Calculations with PBEsol in the unnamed plane-wave code gave the distance to the site's neighbours and maximum gap near the Fermi level of the 10 point defects in crystals that contain silicon listed here.

| crystal | crystal structure | defect | mean distance to neighbours (Å) | max. gap near the Fermi level (eV) |
|---|---|---|---|---|
| Si2CO6 | C2 | 25% Sb | 1.995 | 2.989 |
| MgGa2SiN4 | I-42m | Ge-doped, cell of 40 atoms | 1.912 | 2.577 |
| ZnSiO3 | Imm2 | 5.56% N | 1.803 | 1.815 |
| GaCuSiSe4 | I-4 | Zn-doped, cell of 35 atoms | 2.434 | 1.467 |
| SnSiO4 | Cmmm | 3.12% N | 2.054 | 1.043 |
| CdAg2SiS4 | Pmn2_1 | Ge-doped, cell of 32 atoms | 2.236 | 0.915 |
| SiSnSe2S2 | C2 | 25% Cl | 2.602 | 0.784 |
| Ca3SiO | Imma | 25% S | 2.616 | 0.500 |
| ZnAg2SiO4 | Pc | Cu-doped, cell of 32 atoms | 2.008 | 0.285 |
| SiSn | zinc blende | Sb-doped, cell of 32 atoms | 2.633 | 0.212 |

Crystals with a larger maximum gap near the Fermi level tended to have a smaller distance to the site's neighbours. Compared with Cu-doped ZnAg2SiO4, Zn-doped GaCuSiSe4 had a larger maximum gap near the Fermi level, 1.467 eV against 0.285 eV, but a larger distance to the site's neighbours, 2.434 Å against 2.008 Å, contrary to the tendency. The 3 crystals that contain tin had a mean maximum gap near the Fermi level of 0.680 eV, the others a mean of 1.507 eV. Si2CO6 with 25% Sb showed the largest maximum gap near the Fermi level in the table (2.989 eV), while the smallest maximum gap near the Fermi level, 0.212 eV, was found for Sb-doped SiSn.